# Calculated minimum optical phonon frequencies for crystals of two elements

I ran PET-MAD-S 1.6 calculations in UPET for 9 crystals of two elements, and the table gives the resulting minimum optical phonon frequencies. I took the mean atomic mass directly from the formula, as it did not come out of the calculations.

\begin{tabular}{lrrr}
\hline
crystal & structure & min. optical phonon at Γ (cm⁻¹) & mean atomic mass (u) \\
\hline
AgMo & Cmme & -26.43 & 102 \\
Si11Pb & Cm & 59.27 & 43 \\
In3Cu2 & C2/m & 38.15 & 94 \\
MgTe & P6\_3mc & 32.34 & 76 \\
Ge3As4 & P31c & 45.02 & 74 \\
Mg3Al4 & C2/m & 113.91 & 26 \\
La5Pb3 & P6\_3/mcm & 26.55 & 165 \\
Ge3C & P3m1 & 92.85 & 57 \\
Nb3Cu & Cmmm & 83.40 & 86 \\
\hline
\end{tabular}

Mg3Al4 had the highest minimum optical phonon frequency in the table (113.91 cm⁻¹), and AgMo had the lowest minimum optical phonon frequency (-26.43 cm⁻¹). There was a general tendency for a higher minimum optical phonon frequency to go with a lower mean atomic mass. One exception was Nb3Cu: its minimum optical phonon frequency was higher than that of Ge3As4 (83.40 cm⁻¹ against 45.02 cm⁻¹), yet its mean atomic mass was higher (86 u against 74 u). Where the phonon table showed a negative frequency, this was the usual way of writing an imaginary frequency, and it showed that the structure was not stable in this form.